# How crystals of space group C2/m that contain sulfur compare in volume per atom, Young's modulus and Poisson's ratio

Calculations with PET-MAD-S 1.6+D3(BJ) in UPET 0.3.1 supply the volume per atom, Young's modulus and Poisson's ratio of 12 crystals of space group C2/m that contain sulfur, which the following table sets side by side. The formula alone fixes the mean atomic mass, so this column is not a computed result.

| crystal | mean atomic mass (u) | volume per atom (Å³) | Young's modulus (GPa) | Poisson's ratio |
|---|---|---|---|---|
| Zn2Cd2SiGeS8 | 50.91 | 19.5 | 72.00 | 0.3564 |
| Nb2Sn3S10 | 57.50 | 22.1 | 58.91 | 0.2160 |
| Li2InBiS4 | 58.24 | 19.6 | 79.75 | 0.2341 |
| Zr4HfSn3S16 | 58.85 | 22.9 | 53.06 | 0.2442 |
| Li2LaBiS4 | 61.25 | 21.7 | 58.91 | 0.2883 |
| Zr4Hf3SnS16 | 63.83 | 22.7 | 57.74 | 0.2364 |
| Sn3Se2S4 | 71.37 | 24.0 | 51.04 | 0.2718 |
| InS | 73.44 | 22.9 | 50.86 | 0.2617 |
| Sb4Se3S3 | 82.01 | 25.7 | 50.59 | 0.2658 |
| Ga3Te2S | 82.74 | 28.3 | 37.31 | 0.2319 |
| HfPtS4 | 83.64 | 20.6 | 62.09 | 0.2414 |
| Bi2TeSeS | 131.32 | 29.6 | 40.58 | 0.2547 |

No crystal here has a Young's modulus above that of Li2InBiS4, 79.75 GPa, and none falls below that of Ga3Te2S, 37.31 GPa. The table shows an opposing tendency: a larger volume per atom usually goes with a lower Young's modulus.

Compare Li2InBiS4 with Zn2Cd2SiGeS8. The volume per atom is larger for Li2InBiS4, 19.6 Å³ against 19.5 Å³, and still the Young's modulus of Li2InBiS4 is higher: 79.75 GPa against 72.00 GPa. Split the table in two: 3 crystals contain selenium and average a Young's modulus of 47.40 GPa, and the remaining ones average 58.96 GPa. Some of these crystals exist only on paper, and calculations of this kind do not reveal which of them can be made.